Table of density of states near the Fermi level, degree of spin polarisation near the Fermi level and maximum atomic spin moment for crystals of space group P-6m2

Using PBEsol as implemented in FLEUR, the density of states near the Fermi level, degree of spin polarisation near the Fermi level and maximum atomic spin moment were computed for 7 crystals of space group P-6m2. The table summarizes these values. The atomic positions and cell shapes were optimized in advance with another method, PBE. While the other quantities were calculated, the mean atomic mass is obtained simply from the formula.

| crystal | mean atomic mass (u) | DOS within 0.2 eV of the Fermi level (states/eV per atom) | degree of spin polarisation (%) | max. spin moment of an atom (μB) |
|---|---|---|---|---|
| Co3Pd | 70.8 | 1.04 | 68.6 | 1.82 |
| Co2NiCu | 60.0 | 0.95 | 64.7 | 1.71 |
| Co5Cu | 59.7 | 0.88 | 61.8 | 1.66 |
| FeCo9 | 58.6 | 0.95 | 59.9 | 2.37 |
| MnZn3 | 62.8 | 0.59 | 15.2 | 2.46 |
| Mn3GaFe3Bi | 76.4 | 0.88 | 14.1 | 2.07 |
| Zr3Mn3Sn2 | 84.5 | 0.96 | 12.3 | 3.27 |

In this set, Zr3Mn3Sn2 stands at the top in maximum atomic spin moment, with 3.27 μB, and Co5Cu at the bottom, with 1.66 μB. A larger maximum atomic spin moment usually goes together with a lower degree of spin polarisation near the Fermi level in this table. Not every pair follows this rule. With 1.82 μB against 1.66 μB, Co3Pd has a larger maximum atomic spin moment than Co5Cu, but its degree of spin polarisation near the Fermi level is higher: 68.6 % compared with 61.8 %. If the table is divided into the 3 crystals that contain manganese and the others, the mean maximum atomic spin moment of the two groups is 2.60 μB and 1.89 μB respectively.